Table of calculated work function and density of states near the Fermi level: films that contain zirconium

The table reports work function and density of states near the Fermi level for 7 films that contain zirconium. These values were not measured but calculated, with HISS in the unnamed plane-wave code. The crystal structures had previously been relaxed with r2SCAN.

| crystal | crystal structure | film | work function (eV) | DOS within 0.2 eV of the Fermi level (states/eV per atom) |
|---|---|---|---|---|
| Zr2S(11-20) | CdI2 type | 10.6 Å | 3.2 | 0.43 |
| Zr3Ti3SiGe2(10-10) | P-62m | 12.1 Å | 3.5 | 0.48 |
| ZrO(10-10) | P-62m | 12.1 Å | 3.7 | 0.33 |
| Zr6GeBi2(10-10) | P-62m | 13.2 Å | 3.8 | 0.57 |
| Zr2TaGe2(100) | P4/mbm | 10.4 Å | 3.8 | 0.53 |
| ZrHfSn(10-10) | P-62m | 20.0 Å | 3.9 | 0.44 |
| ZrAg5(110) | P4/mmm | 6.2 Å | 4.0 | 0.38 |

Within this set, the density of states near the Fermi level cannot be inferred from the work function, as no clear trend connects the two. The highest density of states near the Fermi level in the table is found for Zr6GeBi2(10-10) (0.57 states/eV per atom), and the lowest density of states near the Fermi level for ZrO(10-10) (0.33 states/eV per atom). A mean density of states near the Fermi level of 0.53 states/eV per atom is obtained for the 3 crystals that contain germanium, and one of 0.40 states/eV per atom for the rest.